**Computed density of states near the Fermi level and work function for a set of films with (110) faces**

The following values of density of states near the Fermi level and work function for 11 films with (110) faces are calculated, not measured. The calculations used HSE06 as implemented in the unnamed plane-wave code. These calculations start from structures that had already been relaxed with r2SCAN.

| crystal | crystal structure | film | DOS within 0.2 eV of the Fermi level (states/eV per atom) | work function (eV) |
|---|---|---|---|---|
| TaNb4Mo5(110) | P4/mmm | 6.8 Å | 0.94 | 4.70 |
| La2GaIn(110) | P4/mmm | 8.0 Å | 0.90 | 3.40 |
| Ta8Co(110) | I4/mmm | 6.8 Å | 0.78 | 5.01 |
| Zr3AlIn2(110) | P4/mmm | 8.7 Å | 0.77 | 3.87 |
| Mg2TaPt3(110) | P4/mmm | 8.1 Å | 0.46 | 4.45 |
| Ta2Ni3(110) | P4/nmm | 4.4 Å | 0.44 | 4.52 |
| Ag4TeSe5(110) | I4/m | 18.5 Å | 0.43 | 5.10 |
| TiSi2(110) | Fddd | 8.2 Å | 0.43 | 3.93 |
| MoAs2(110) | C2/m | 9.1 Å | 0.37 | 4.73 |
| Y4TaN5(110) | I4 | 15.8 Å | 0.32 | 2.62 |
| AlPd(110) | P2_13 | 6.9 Å | 0.31 | 4.62 |

No clear trend links the work function to the density of states near the Fermi level among these crystals. With nearly identical density of states near the Fermi level (0.78 states/eV per atom for Ta8Co(110), 0.77 states/eV per atom for Zr3AlIn2(110)), the two crystals still show a clear difference in work function: 5.01 eV and 3.87 eV respectively. Of the crystals listed, TaNb4Mo5(110) has the highest density of states near the Fermi level (0.94 states/eV per atom) and AlPd(110) the lowest (0.31 states/eV per atom).